The table lists the electron affinity, band gap and ionisation energy of 15 films that contain antimony. The values were calculated with HSE06@PBE in GPAW. The calculations used structures relaxed beforehand with r2SCAN.

```
crystal            crystal structure    film  electron affinity (eV)  band gap (eV)  ionisation energy (eV)
Sb2O3(001)                      Pccn   5.4 Å                     5.1          1.355                    6.46
Ga6Sb2AsP3(100)                   C2   6.1 Å                     4.5          1.043                    5.51
Al2GaInSb2P2(010)                 Cm   6.2 Å                     4.2          1.076                    5.25
PbSbAsO6(11-20)                 P312   7.8 Å                     4.1          4.183                    8.33
ZnSb(001)                       Pbca  12.1 Å                     4.1          0.722                    4.82
InAlSb2(11-20)                   R3m  11.2 Å                     3.9          1.113                    4.96
AlGa2Sb2As(100)                 Imm2   4.3 Å                     3.8          1.416                    5.24
GaAlSb2(010)                  Pmc2_1  22.5 Å                     3.8          1.095                    4.86
Al6SbAs3P2(010)                   Cm  12.1 Å                     3.5          2.064                    5.61
Al4GaSb4As(010)                   Cm   4.3 Å                     3.5          2.056                    5.54
KSb2(010)                       C2/m   8.4 Å                     3.4          0.692                    4.14
AlSb(110)                zinc blende   4.4 Å                     3.4          2.088                    5.51
Al4SbAs3(010)                     Cm   4.1 Å                     3.4          2.505                    5.91
AlInSbP(11-20)                   R3m   4.3 Å                     3.4          2.304                    5.68
NaSbO2(001)                     C2/c   6.6 Å                     2.9          2.660                    5.52
```

The table shows a tendency. The larger the band gap, the higher the ionisation energy, in most cases. The tendency does not hold for NaSbO2(001) and Sb2O3(001). The band gap of NaSbO2(001) is larger: 2.660 eV against 1.355 eV. But its ionisation energy is lower: 5.52 eV against 6.46 eV. Among these crystals, the ionisation energy is highest for PbSbAsO6(11-20) and lowest for KSb2(010). The values are 8.33 eV and 4.14 eV. The table holds 3 crystals that contain oxygen. The mean ionisation energy is 6.77 eV for these and 5.25 eV for the rest.